## Lattice parameter b, lattice parameter a and density of crystals of space group Imm2 that contain nitrogen: calculated values

This table holds calculated lattice parameter b, lattice parameter a and density for 7 crystals of space group Imm2 that contain nitrogen. The calculations used vdW-DF-C09 and were run in SIESTA.

```
crystal	b (Å)	a (Å)	density (g/cm³)
ZrHfNbN3	4.479	3.176	9.86
HfTiWN3	4.354	3.053	12.09
Al3AsPN	3.716	3.712	3.18
HfTiNbN3	4.375	3.094	9.47
HfTiMoN3	4.356	3.053	9.75
ZrHfTiN3	4.456	3.143	9.04
HfNbMoN3	4.366	3.092	10.44
```

Where the density is higher, the lattice parameter a is mostly smaller. Against this trend, ZrHfNbN3 has a lattice parameter a of 3.176 Å, which is larger than the 3.094 Å of HfTiNbN3, although its density of 9.86 g/cm³ is higher than the 9.47 g/cm³ of HfTiNbN3. I split the table into the 4 crystals that contain titanium and the others. The mean lattice parameter a is 3.086 Å in the first group and 3.327 Å in the second.